Survey of lattice parameter a and maximum zone-centre phonon frequency without LO shift across crystals with the half-Heusler structure

The table below gives the lattice parameter a and maximum zone-centre phonon frequency without LO shift of 15 crystals with the half-Heusler structure, calculated with PET-MAD-S 1.6 in UPET 0.3.1.

\begin{tabular}{lrr}
\hline
crystal & a (Å) & max. phonon at Γ, no LO shift (cm⁻¹) \\
\hline
BaHF & 6.2236 & 760.05 \\
LiMgSb & 6.3395 & 404.52 \\
TiNiSi & 5.5336 & 358.56 \\
TiPtGe & 5.9488 & 249.23 \\
LiInSn & 6.6895 & 223.69 \\
ZrNiSn & 6.1145 & 220.07 \\
AlGaAu & 6.0499 & 214.57 \\
YInPd & 6.6510 & 157.77 \\
InCuAu & 6.2311 & 150.46 \\
YCdPd & 6.6389 & 144.56 \\
CaHgBi & 7.1684 & 132.78 \\
InAgSn & 6.7760 & 131.28 \\
BaIF & 7.5845 & 124.91 \\
BaICl & 7.8879 & 108.79 \\
BaIBr & 8.0334 & 93.14 \\
\hline
\end{tabular}

- The maximum zone-centre phonon frequency without LO shift ranges from 93.14 cm⁻¹ for BaIBr up to 760.05 cm⁻¹ for BaHF.
- As a rule, though not without exceptions, the crystals with a larger lattice parameter a are those with a lower maximum zone-centre phonon frequency without LO shift.
- One departure from the trend involves LiMgSb and AlGaAu. The lattice parameter a is 6.3395 Å for LiMgSb and 6.0499 Å for AlGaAu, whereas the maximum zone-centre phonon frequency without LO shift is 404.52 cm⁻¹ and 214.57 cm⁻¹ respectively, so the maximum zone-centre phonon frequency without LO shift of LiMgSb is higher despite its larger lattice parameter a.
- Another exception is found in LiInSn and InCuAu. Although LiInSn has the larger lattice parameter a, at 6.6895 Å compared with 6.2311 Å, its maximum zone-centre phonon frequency without LO shift is higher, being 223.69 cm⁻¹ against 150.46 cm⁻¹ for InCuAu.
- If the table is divided according to whether the crystals contain iodine, the 3 that do have a mean maximum zone-centre phonon frequency without LO shift of 108.95 cm⁻¹ and the rest 262.30 cm⁻¹.
- In the series BaIF 124.91 cm⁻¹, BaICl 108.79 cm⁻¹, BaIBr 93.14 cm⁻¹, where one element is swapped for the next one down its group, every step brings a drop in the maximum zone-centre phonon frequency without LO shift.